Below are calculated values of the isotopically pure lattice thermal conductivity at 300 K, electronic permittivity and birefringence for 7 crystals that contain magnesium. The method is r2SCAN, and the program is the unnamed code.

```
crystal             lattice thermal conductivity at 300 K, single isotopes (W/(m K))  electronic relative permittivity  birefringence, extraordinary less ordinary index
MgO (rock salt)                                                                 67.4                             2.997                                              0.00
Mg2SeS (I-42d)                                                                  14.5                             4.015                                              0.00
MgSe (P4_2/mnm)                                                                 10.6                             4.070                                              0.00
Mg2TeSe (I-42d)                                                                 11.5                             4.666                                              0.00
MgTiO3 (R3c)                                                                    12.8                             4.691                                             -0.11
MgTe (P4_2/mnm)                                                                  5.9                             4.745                                              0.00
Mg2AlAgSe4 (I-42m)                                                               2.7                             5.043                                             -0.06
```

- The table shows an inverse link. A higher isotopically pure lattice thermal conductivity at 300 K mostly comes with a lower electronic permittivity.
- The tendency fails for MgTiO3 and MgSe. Of the two, MgTiO3 has the higher isotopically pure lattice thermal conductivity at 300 K, with 12.8 W/(m K) against 10.6 W/(m K). But the electronic permittivity of MgTiO3 is higher: 4.691 against 4.070.
- At the top of the range in isotopically pure lattice thermal conductivity at 300 K stands MgO, with 67.4 W/(m K). At the bottom stands Mg2AlAgSe4, with 2.7 W/(m K).